### Crystals with the rock-salt structure and their calculated densities of states near the Fermi level

The entries in the table are the densities of states near the Fermi level of 12 crystals with the rock-salt structure, computed with LDA (VWN) in FLEUR MaX-R8.1. The atomic positions and cell shapes had already been relaxed with r2SCAN before the present calculations. The mean atomic mass in the table is not a result of the calculations but follows directly from the chemical formula.

\begin{tabular}{lrr}
\hline
crystal & DOS within 0.2 eV of the Fermi level (states/eV per atom) & mean atomic mass (u) \\
\hline
InN & 0.04 & 64 \\
LaP & 0.10 & 85 \\
LaSb & 0.14 & 130 \\
AlAs & 0.41 & 51 \\
SiSn & 0.53 & 73 \\
GaP & 0.53 & 50 \\
GaAs & 0.55 & 72 \\
GaSb & 0.56 & 96 \\
VC & 0.57 & 31 \\
VH & 0.81 & 26 \\
VN & 0.83 & 32 \\
LiO & 1.21 & 11 \\
\hline
\end{tabular}

There is a general tendency in the table for the density of states near the Fermi level to be lower when the mean atomic mass is higher. The trend does not hold for GaSb and InN. With 96 u, GaSb has the higher mean atomic mass (against 64 u for InN), but its density of states near the Fermi level is higher: 0.56 states/eV per atom against 0.04 states/eV per atom. Only one element differs between the members of the series GaP 0.53 states/eV per atom, GaAs 0.55 states/eV per atom, GaSb 0.56 states/eV per atom, moving down a group, and the density of states near the Fermi level increases throughout. The density of states near the Fermi level ranges from 0.04 states/eV per atom for InN to 1.21 states/eV per atom for LiO.